## Calculated surface energy and mean nearest-neighbour distance of films that contain titanium

This table contains 13 films that contain titanium. Their surface energy and mean nearest-neighbour distance were computed in UPET 0.3.1 with PET-OMAD-S.

```
crystal,crystal structure,film,surface energy (J/m²),mean nearest-neighbour distance (Å)
Ti3Sn(001),Cmcm,4.7 Å,1.56,2.722
Ti2W3(100),C2/m,12.9 Å,3.32,2.621
ZrTiC2(010),Pmmn,4.8 Å,2.77,1.813
Ti2SiC(100),Imm2,8.8 Å,2.32,2.074
MgTiAu2Ge2(11-20),R3m,4.3 Å,1.15,2.505
HfTiNbC3(110),I4mm,6.7 Å,1.80,2.156
TiSnAs2Te2(100),Imm2,7.3 Å,0.33,2.645
TiCu(100),P4/nmm,9.2 Å,2.28,2.541
TiPt3(111),Cu3Au type,13.5 Å,1.79,2.657
HfTiSi4(001),P2/c,4.2 Å,2.14,2.443
TiNbN2(001),I4_1/amd,4.3 Å,1.12,2.097
ZrTi2N3(110),I4/mmm,4.4 Å,1.34,2.073
TiTa2N3(001),I4/mmm,6.5 Å,1.01,2.088
```

Of all entries, Ti3Sn(001) has the largest mean nearest-neighbour distance, at 2.722 Å, while ZrTiC2(010) has the smallest, at 1.813 Å. No clear relation between the mean nearest-neighbour distance and the surface energy is seen in this table. The mean nearest-neighbour distance is nearly the same for Ti2W3(100) (2.621 Å) and TiSnAs2Te2(100) (2.645 Å), but the surface energy differs clearly: 3.32 J/m² against 0.33 J/m².